### A table of mean nearest-neighbour distance and density for crystals of four elements

For 16 crystals of four elements we list here the mean nearest-neighbour distance and density, which were obtained from calculations with SevenNet-l3i5, carried out in SevenNet.

| crystal | mean nearest-neighbour distance (Å) | density (g/cm³) |
|---|---|---|
| Hf2Sn2SeS7 (Cm) | 2.5769 | 5.081 |
| VWSi3Ge (P4mm) | 2.5734 | 7.988 |
| Al6NiRh3Ru2 (Pmmm) | 2.5651 | 7.603 |
| FeCoNi3Pt3 (P-4m2) | 2.5615 | 14.332 |
| ZrTi2NbSi8 (Cm) | 2.5240 | 4.614 |
| Al4CoNi2Pt (P4mm) | 2.5015 | 7.885 |
| Si2Ge4SnPb (Pm) | 2.4980 | 5.357 |
| V2Mn2SiGe (P4mm) | 2.4097 | 6.668 |
| VCo2MoSi2 (P-4m2) | 2.3713 | 6.427 |
| NbCu3SeS3 (R3m) | 2.3527 | 4.392 |
| Sn2Pb2N3F3 (Pmmm) | 2.2649 | 8.247 |
| TaSn2BiO6 (Fm-3m) | 2.2233 | 7.696 |
| NbWCN (Cm) | 2.1924 | 11.481 |
| MgZn2SnO4 (P3m1) | 2.0320 | 5.028 |
| AlCuSb4O12 (P2/m) | 2.0200 | 6.037 |
| Si2SnCO8 (P3m1) | 1.5402 | 2.452 |

Among these crystals the density is highest for FeCoNi3Pt3, at 14.332 g/cm³, and lowest for Si2SnCO8, at 2.452 g/cm³. In this table the mean nearest-neighbour distance does not follow the density in any evident manner. The 3 crystals that contain nickel have a mean density of 9.940 g/cm³, whereas the others average 6.267 g/cm³.